The table below lists the Poisson's ratio and entropy at 298 K of 14 crystals that contain yttrium. All values were calculated with PET-OMAD-S in UPET 0.3.1.

\begin{tabular}{lrrr}
\hline
crystal & structure & Poisson's ratio & entropy at 298 K (J/(K·mol of atoms)) \\
\hline
YHg & CsCl type & 0.32 & 50.17 \\
Y2CdHg & P4/mmm & 0.32 & 47.83 \\
K3LaY2Te6 & C2/m & 0.27 & 46.12 \\
Y3Ag2Ir & P-3m1 & 0.33 & 43.74 \\
Y4CuIr3 & Im-3m & 0.36 & 40.41 \\
YTe & WC type & 0.23 & 39.83 \\
YRh & CsCl type & 0.37 & 39.40 \\
KYSe2 & R-3m & 0.24 & 39.10 \\
Y3ScNi4Bi4 & P-43m & 0.24 & 37.04 \\
YRh2 & cubic Laves & 0.32 & 36.46 \\
YTi3N4 & Pm-3m & 0.22 & 17.45 \\
LuY2B6 & R-3m & 0.16 & 16.67 \\
Y3ZrB8 & P6/mmm & 0.14 & 14.29 \\
YZrB4 & Pmmm & 0.14 & 13.47 \\
\hline
\end{tabular}

Crystals with a higher entropy at 298 K tend to have a higher Poisson's ratio as well. The tendency does not hold for YHg and YRh. Of the two, YHg has the higher entropy at 298 K, at 50.17 J/(K·mol of atoms) compared with 39.40 J/(K·mol of atoms). Its Poisson's ratio, however, is lower: 0.32 compared with 0.37.